Mean nearest-neighbour distance, energy above the bulk and layer spacing for sheets that contain magnesium

This data set lists the mean nearest-neighbour distance, energy above the bulk and layer spacing of 6 sheets that contain magnesium. All values were calculated with PET-OMAD-S+D3(BJ) in UPET 0.3.1.

| crystal | form | mean nearest-neighbour distance (Å) | energy above the bulk (J/m²) | layer spacing (Å) |
|---|---|---|---|---|
| MgCd2Cl6 | 3 layers | 2.52 | 0.29 | 5.677 |
| MgCdCl4 | 2 layers | 2.51 | 0.29 | 5.687 |
| MgZnCl4 | 2 layers | 2.45 | 0.30 | 5.697 |
| MgCl2 | 3 layers | 2.48 | 0.29 | 5.700 |
| Mg3ICl5 | 2 layers | 2.52 | 0.27 | 6.091 |
| Mg2Al2Se5 | 2 layers | 2.44 | 0.43 | 15.650 |

The highest energy above the bulk in the table belongs to Mg2Al2Se5 (0.43 J/m²), and the lowest to Mg3ICl5 (0.27 J/m²). There is a broad tendency for a larger mean nearest-neighbour distance to go with a lower energy above the bulk.